## Formation energy and volume per atom of crystals that contain titanium

For this exercise I calculated the formation energy and volume per atom of 7 crystals that contain titanium with PET-MAD-S 1.6, running UPET, and collected the results in the table below. The mean atomic mass in the table is not a result of the calculations. It follows from the formula alone.

```
crystal     structure  mean atomic mass (u)  formation energy (eV/atom)  volume per atom (Å³)
TiIrSi           Pnma                 89.39                       −1.10                 14.50
Ti2IrMoSi4         Pm                 62.03                       −0.54                 14.27
TiGe            P-3m1                 60.25                        0.10                 20.66
Ti7Nb2          P-6m2                 57.88                        0.04                 17.45
MgTi11Si8        P4/m                 38.78                       −0.76                 15.37
TiSiC2           P3m1                 24.99                       −0.28                 11.71
TiSi5N8           I-4                 21.45                       −1.22                 10.06
```

I see a tendency for formation energy and volume per atom to go up together, with some exceptions. Not every pair fits. The volume per atom of TiSiC2 is smaller than that of TiIrSi (11.71 Å³ against 14.50 Å³), although the formation energy of TiSiC2 is higher (−0.28 eV/atom against −1.10 eV/atom).